Mean nearest-neighbour distance and formation energy for a set of crystals of space group Immm

For 14 crystals of space group Immm, the mean nearest-neighbour distance and formation energy were calculated with PET-OMAD-S using UPET. The results are given in the table. Mean atomic masses were computed from the formula of each crystal and are not results of the calculations.

| crystal | mean atomic mass (u) | mean nearest-neighbour distance (Å) | formation energy (eV/atom) |
|---|---|---|---|
| HfTiB4 | 45 | 1.992 | -1.06 |
| Sc2AlN3 | 26 | 2.122 | -1.76 |
| Ta2NbC3 | 82 | 2.211 | -0.67 |
| Ca3Zn4P4 | 46 | 2.553 | -0.64 |
| Na2PtS2 | 61 | 2.595 | -0.87 |
| Ca2Hf2SiCl5 | 64 | 2.618 | -1.59 |
| Sr2Hf2SiCl5 | 74 | 2.659 | -1.60 |
| CuPd3Sn2 | 103 | 2.661 | -0.41 |
| Ba2Hf2SiCl5 | 84 | 2.691 | -1.59 |
| Mg6SiGe2 | 35 | 2.741 | -0.25 |
| Cd3TeSe2 | 104 | 2.809 | -0.39 |
| ZnPb2TeSe2 | 128 | 2.865 | -0.38 |
| SnPb4S5 | 111 | 2.916 | -0.53 |
| Sn3TeSe2 | 107 | 2.984 | -0.38 |

The formation energy ranges from -1.76 eV/atom for Sc2AlN3 to -0.25 eV/atom for Mg6SiGe2. The mean nearest-neighbour distance tends to increase with the formation energy: crystals whose formation energy is higher mostly have a larger mean nearest-neighbour distance. Ca3Zn4P4 and Ba2Hf2SiCl5 do not follow this trend. Ca3Zn4P4 has the higher formation energy (-0.64 eV/atom against -1.59 eV/atom), but its mean nearest-neighbour distance is smaller (2.553 Å against 2.691 Å). The formation energy in the series Ca2Hf2SiCl5 -1.59 eV/atom, Sr2Hf2SiCl5 -1.60 eV/atom, Ba2Hf2SiCl5 -1.59 eV/atom, where only one element changes down its group, shows no monotonic trend. A mean formation energy of -1.59 eV/atom is found for the 3 crystals that contain chlorine, and one of -0.67 eV/atom for the rest.